## Band gaps for a set of crystals that contain sulfur

Calculations with BLYP in SIESTA 5.4.2 gave the band gaps of 19 crystals that contain sulfur, which are listed here. Prior to these calculations, the structures were relaxed with r2SCAN. The column of mean atomic mass follows from composition alone.

| crystal | structure | band gap (eV) | mean atomic mass (u) |
|---|---|---|---|
| Al8SiCS2N4 | Amm2 | 0.000 | 23.5 |
| NaCrS2 | R-3m | 1.182 | 34.8 |
| MgGeCS | Pmm2 | 0.702 | 35.3 |
| Mg2Ge2SeC2S | Fmm2 | 0.719 | 41.1 |
| TiCrCuS4 | Imma | 0.000 | 41.7 |
| NaYS2 | R-3m | 2.287 | 44.0 |
| Ti2Cr2CuAgS8 | Imm2 | 0.000 | 44.8 |
| TiCrAgS4 | Imma | 0.000 | 48.0 |
| TiMo2SnS8 | C2/m | 0.000 | 51.2 |
| MgZnCd2S4 | P3m1 | 1.654 | 55.3 |
| SrAgHS | P4/nmm | 1.469 | 57.1 |
| WMoS6 | P4/mmm | 0.000 | 59.0 |
| SrAgSF | P4/nmm | 1.402 | 61.6 |
| InS | Pnnm | 1.417 | 73.4 |
| SrAgSBr | P4/nmm | 0.992 | 76.9 |
| Cd5Se2S3 | R3m | 0.847 | 81.6 |
| BiSI | Pnma | 1.762 | 122.6 |
| SnPb4Te3S2 | R-3m | 0.509 | 139.4 |
| Pb5Te2SeS2 | I4mm | 0.687 | 143.4 |

Averaged over the 4 crystals that contain titanium, the band gap is 0.000 eV, against 1.042 eV for the rest. In these data, the band gap gives no clear indication of the mean atomic mass.